### Computed band gap, volume per atom, lattice parameter c and density for a set of crystals of space group P31m

We calculated the band gap, volume per atom, lattice parameter c and density of 7 crystals of space group P31m with WC as implemented in GPAW, and the values are collected in the table.

```
crystal        band gap (eV)  volume per atom (Å³)  c (Å)  density (g/cm³)
Si5SnC6                2.325                  11.2  5.179             4.10
Al3Ga3Sb2As3P          0.891                  24.3  6.725             4.50
Si3Ge6SnPb2            0.000                  25.6  6.890             5.69
Al2InSi3C3N3           2.919                  11.1  5.174             4.13
Si5GeC6                2.231                  10.7  5.103             3.70
ZrSi5C6                1.207                  11.2  5.056             3.76
Si5PbC6                2.068                  11.4  5.222             5.09
```

On the whole, the volume per atom and the band gap moved in opposite directions: crystals whose volume per atom was larger mostly had a smaller band gap. An exception was Si5SnC6, whose volume per atom of 11.2 Å³ exceeded the 10.7 Å³ of Si5GeC6, while its band gap of 2.325 eV was larger than the 2.231 eV of Si5GeC6. The band gap was largest for Al2InSi3C3N3 (2.919 eV) and smallest for Si3Ge6SnPb2 (0.000 eV). Calculations with WC generally underestimate band gaps relative to measurement. These calculations did not establish whether every crystal listed can be synthesised. Some are known only as hypothetical structures.